## Calculated minimum direct gaps of crystals that contain lanthanum

The table below lists the calculated minimum direct gaps of 9 crystals that contain lanthanum, obtained with WC in SIESTA. The geometries were taken from an earlier relaxation carried out with r2SCAN. Unlike the other columns, the mean atomic mass comes from the formula alone rather than from the calculations.

| crystal | structure | mean atomic mass (u) | minimum direct gap (eV) |
|---|---|---|---|
| LaAlO3 | P3m1 | 43 | 2.538 |
| LaSc3S6 | Imm2 | 47 | 0.898 |
| LaMgPO | R-3m | 53 | 2.170 |
| La2Sn2O7 | Fd-3m | 57 | 2.771 |
| La2Lu2Y2O9 | P3m1 | 63 | 3.636 |
| LaLu2YO6 | P4/mmm | 67 | 1.151 |
| LaLuO3 | P3m1 | 72 | 4.267 |
| LaNbPb2O6 | Pmm2 | 74 | 1.984 |
| LaCdPO | R-3m | 75 | 1.487 |

For these crystals, the mean atomic mass and the minimum direct gap appear to vary independently of each other. The largest minimum direct gap in the table belongs to LaLuO3 (4.267 eV), and the smallest to LaSc3S6 (0.898 eV).